**The calculated band gap and ionisation energy of a set of films that contain selenium**

Here are 7 films that contain selenium, each with its band gap and ionisation energy as calculated using LDA in SIESTA. Each structure had first been relaxed with PBEsol, a separate method from that used for the calculations themselves.

\begin{tabular}{lrrrr}
\hline
crystal & crystal structure & film & band gap (eV) & ionisation energy (eV) \\
\hline
GeSe(11-20) & R3m & 15.7 Å & 0.57 & 4.98 \\
MgCdSe2(11-20) & P3m1 & 4.3 Å & 2.69 & 6.38 \\
Cd2TeSe(11-20) & P3m1 & 11.1 Å & 1.33 & 5.56 \\
ZnCdSe2(010) & Cm & 6.2 Å & 2.05 & 5.96 \\
Si7Se2O12(0001) & – & 13 Å, Se at the surface & 2.32 & 6.57 \\
TeSe5(100) & C2 & 21.1 Å & 0.44 & 5.65 \\
Ga2Se3(010) & Cc & 17.5 Å & 1.17 & 5.47 \\
\hline
\end{tabular}

As a loose trend, the band gap is larger in those crystals whose ionisation energy is higher. The comparison of TeSe5(100) with Ga2Se3(010) goes against the trend. With 5.65 eV to 5.47 eV, TeSe5(100) has the higher ionisation energy, but with 0.44 eV to 1.17 eV, its band gap is the smaller of the two. Si7Se2O12(0001) has the highest ionisation energy in the table, 6.57 eV, and GeSe(11-20) the lowest ionisation energy, 4.98 eV.